**Computed work function, density of states near the Fermi level and surface energy for a set of films that contain lithium**

We calculated the work function, density of states near the Fermi level and surface energy of 12 films that contain lithium with PBE in VASP 6.6.1. The results are collected in the table below.

\begin{tabular}{lrrrrr}
\hline
crystal & crystal structure & film & work function (eV) & DOS within 0.2 eV of the Fermi level (states/eV per atom) & surface energy (J/m²) \\
\hline
Li2GaPTe(110) & P4/mmm & 10.2 Å & 4.586 & 0.247 & 0.24 \\
LiPt(11-20) & WC type & 4.1 Å & 4.064 & 0.893 & 1.53 \\
Li3In(100) & I4/mmm & 6.3 Å & 3.310 & 0.476 & 0.59 \\
Li2Ag5(100) & C2/m & 9.7 Å & 3.940 & 0.307 & 0.73 \\
Li2CrO3(010) & Cc & 12.7 Å & 4.904 & 0.358 & 0.78 \\
LiNi2Sn(110) & Heusler & 8.5 Å & 4.185 & 0.563 & 0.98 \\
LiZrTa(10-10) & P6\_3/mmc & 16.5 Å & 3.389 & 0.959 & 1.25 \\
LiAuSn(10-10) & P6\_3/mmc & 8.2 Å & 4.516 & 0.311 & 0.86 \\
Li2Zn(11-20) & R3m & 5.7 Å & 2.929 & 0.403 & 0.49 \\
Li2AgSn(110) & Heusler & 9.2 Å & 3.564 & 0.392 & 0.54 \\
Li4GaNi5(110) & P4/m & 13.2 Å & 3.370 & 0.625 & 1.21 \\
LiGa2Ru(110) & Heusler & 10.7 Å & 4.191 & 0.466 & 0.98 \\
\hline
\end{tabular}

In general, the surface energy is higher where the density of states near the Fermi level is higher, although there are exceptions. Li3In(100) and LiAuSn(10-10) do not follow this tendency. Li3In(100) has the higher density of states near the Fermi level (0.476 states/eV per atom against 0.311 states/eV per atom), but its surface energy is lower (0.59 J/m² against 0.86 J/m²). Of all crystals in the table, LiPt(11-20) has the highest surface energy and Li2GaPTe(110) the lowest.